Computed density of states near the Fermi level and Fermi velocity for crystals that contain gold

This table brings together 15 crystals that contain gold and reports their density of states near the Fermi level and Fermi velocity, which we compute with PBE in Elk. Unlike the other columns, the mean atomic mass needs no calculation, since the formula fixes it.

```
crystal,structure,DOS within 0.2 eV of the Fermi level (states/eV per atom),mean atomic mass (u),mean Fermi velocity (×10⁵ m/s)
CuAu,P4/mmm,0.32,130.26,11.11
AuPd3,Cu3Au type,1.29,129.06,2.85
InAuSb2,P-4m2,0.53,138.83,6.35
LiAu,R-3m,0.30,101.95,9.92
InAuPd2,Heusler,0.39,131.16,8.81
ScAu2,I4/mmm,0.37,146.30,5.65
AgAu,CsCl type,0.29,152.42,12.93
MgAuSn,half-Heusler,0.35,113.33,9.77
CuAuSnSb,P3m1,0.44,125.25,7.72
InAu,P4/mmm,0.32,155.89,11.49
AgAu,R-3m,0.28,152.42,12.94
InAuP2,P-4m2,0.23,93.43,6.11
La2ZnAu,P4/mmm,0.94,135.04,3.37
LaAgAu,P-6m2,0.81,147.92,4.39
BaAu2,P6/mmm,0.30,177.09,7.06
```

The density of states near the Fermi level and the Fermi velocity mostly move in opposite directions in this table. Compare CuAu with InAuP2: the density of states near the Fermi level of CuAu, 0.32 states/eV per atom, exceeds that of InAuP2, 0.23 states/eV per atom, yet the Fermi velocity of CuAu, 11.11 ×10⁵ m/s, is higher than the 6.11 ×10⁵ m/s of InAuP2. Another pair runs against the tendency. Although MgAuSn shows the higher density of states near the Fermi level (0.35 states/eV per atom, compared with 0.30 states/eV per atom for BaAu2), its Fermi velocity of 9.77 ×10⁵ m/s is higher than that of BaAu2 (7.06 ×10⁵ m/s). The Fermi velocity ranges from 2.85 ×10⁵ m/s for AuPd3 to 12.94 ×10⁵ m/s for AgAu (R-3m).